Boron-doped crystals: distance to the site's neighbours, substitution energy and change in volume per atom

The table below gives distance to the site's neighbours, substitution energy and change in volume per atom for 11 boron-doped crystals, all calculated with PBE using VASP 6.6.1.

| crystal | crystal structure | defect | mean distance to neighbours (Å) | substitution energy (eV) | change in volume (%) |
|---|---|---|---|---|---|
| Zr2CN | P-3m1 | B-doped, cell of 36 atoms | 2.37 | 1.1 | 0.616 |
| Mg6SnPbO2 | Fm-3m | B-doped, cell of 30 atoms | 2.29 | 6.2 | 3.316 |
| Nb2GaC | P6_3/mmc | B-doped, cell of 32 atoms | 2.22 | 0.3 | 0.499 |
| SiGe | P-3m1 | B-doped, −1.2% biaxial strain in the (0001) plane, cell of 32 atoms | 2.12 | 0.5 | -0.871 |
| Ca2Si3C | R32 | B-doped, cell of 24 atoms | 2.09 | -1.2 | 0.971 |
| NbSi3C4 | P3m1 | B-doped, cell of 32 atoms | 1.99 | 1.1 | 0.930 |
| SiC | P3m1 | B-doped, cell of 40 atoms | 1.96 | 2.0 | 1.096 |
| GaInN2 | P3m1 | B-doped, cell of 36 atoms | 1.71 | 1.3 | -2.921 |
| Al2GaN3 | P3m1 | B-doped, cell of 48 atoms | 1.68 | 0.3 | -2.452 |
| Si2GeO6 | C2 | B-doped, cell of 36 atoms | 1.48 | 4.1 | -3.378 |
| SiO2 | P3_121 | B-doped, cell of 27 atoms | 1.47 | 4.2 | -3.196 |

As a rule, the larger the change in volume per atom, the larger the distance to the site's neighbours, although the trend is not strict. B-doped SiC does not fit the trend. Compared with B-doped Nb2GaC, its change in volume per atom is larger (1.096 % against 0.499 %), while its distance to the site's neighbours is smaller (1.96 Å against 2.22 Å). Mean change in volume per atom: 0.822 % for the 5 crystals that contain carbon, -1.584 % for all others. The defect energies assume neutral defects and atoms taken from or given to the pure elements.